Electron affinity, ionisation energy and mean nearest-neighbour distance of sheets that contain zirconium: Calculated Values

For 11 sheets that contain zirconium, the electron affinity, ionisation energy and mean nearest-neighbour distance were calculated with LDA using VASP, and the table gives the results.

\begin{tabular}{lrrrr}
\hline
crystal & form & electron affinity (eV) & ionisation energy (eV) & mean nearest-neighbour distance (Å) \\
\hline
ZrSeS & turned 180°, Se over Zr & 5.444 & 5.866 & 2.58 \\
Zr2PtSnS8 & single layer & 5.588 & 6.438 & 2.44 \\
ZrSe2 & 3 layers & 5.530 & 5.617 & 2.66 \\
Zr4Se3S5 & single layer & 5.508 & 6.052 & 2.56 \\
ZrHfSe4 & single layer & 5.375 & 5.611 & 2.64 \\
Zr3TeSeS4 & single layer & 5.411 & 5.860 & 2.58 \\
Zr2HfSe6 & single layer & 5.361 & 5.632 & 2.64 \\
ZrHfPtS6 & single layer & 5.116 & 6.357 & 2.43 \\
ZrHfBr2N2 & single layer & 4.744 & 6.461 & 2.35 \\
Zr2PtSe6 & single layer & 4.898 & 5.436 & 2.56 \\
ZrSnO4 & single layer & 5.588 & 8.268 & 2.08 \\
\hline
\end{tabular}

As the ionisation energy increases, the mean nearest-neighbour distance mostly decreases. The tendency fails for Zr2HfSe6 and Zr2PtSe6. Although Zr2HfSe6 has the higher ionisation energy, 5.632 eV against 5.436 eV, its mean nearest-neighbour distance of 2.64 Å is larger than the 2.56 Å of Zr2PtSe6.

For the rest of the table the mean ionisation energy is 6.881 eV, compared with 5.725 eV for the 7 crystals that contain selenium. The ionisation energy ranges from 5.436 eV for Zr2PtSe6 to 8.268 eV for ZrSnO4.